The table lists the maximum atomic spin moment, maximum shift of a host atom and outward shift of the neighbours of 8 point defects in crystals that contain zinc, calculated with PBEsol in Quantum ESPRESSO.

```
crystal    crystal structure                                                                 defect  max. spin moment of an atom (μB)  max. shift of a host atom (Å)  mean outward shift of neighbours (Å)
Mn3Zn2O8              P6_3mc                             O vacancy (next to 3 Mn), cell of 25 atoms                               2.4                          0.042                                  0.00
MgZn2CdO4                 Pm                                           Cd vacancy, cell of 31 atoms                               0.3                          0.439                                  0.11
MnZn               CsCl type                                    Zn-on-Mn antisite, cell of 32 atoms                               3.0                          0.017                                  0.02
ZnBe3O4                I-42m  Zn vacancy, +0.5% biaxial strain in the (001) plane, cell of 39 atoms                               0.3                          0.055                                  0.03
ZnCdO2                   R3m                                           Cd vacancy, cell of 27 atoms                               0.3                          0.162                                  0.02
MgZnO2                  P3m1                                           Mg vacancy, cell of 35 atoms                               0.3                          0.232                                  0.21
Mn2ZnO4             I4_1/amd                                           Zn vacancy, cell of 27 atoms                               3.1                          0.486                                  0.31
Mg3ZnO4                 C2/m                                           Zn vacancy, cell of 31 atoms                               0.1                          0.126                                  0.12
```

The largest maximum shift of a host atom in the table belongs to the Zn vacancy in Mn2ZnO4 (0.486 Å), the smallest maximum shift of a host atom to the Zn-on-Mn antisite in MnZn (0.017 Å). Maximum shift of a host atom and outward shift of the neighbours are positively correlated in this set: crystals whose maximum shift of a host atom is larger mostly have a larger outward shift of the neighbours. The trend does not hold for the Cd vacancy in ZnCdO2 and the Zn vacancy in ZnBe3O4. Although the maximum shift of a host atom of the Cd vacancy in ZnCdO2, 0.162 Å, is larger than that of the Zn vacancy in ZnBe3O4, 0.055 Å, the outward shift of the neighbours of the Cd vacancy in ZnCdO2 (0.02 Å) is smaller than that of the Zn vacancy in ZnBe3O4 (0.03 Å).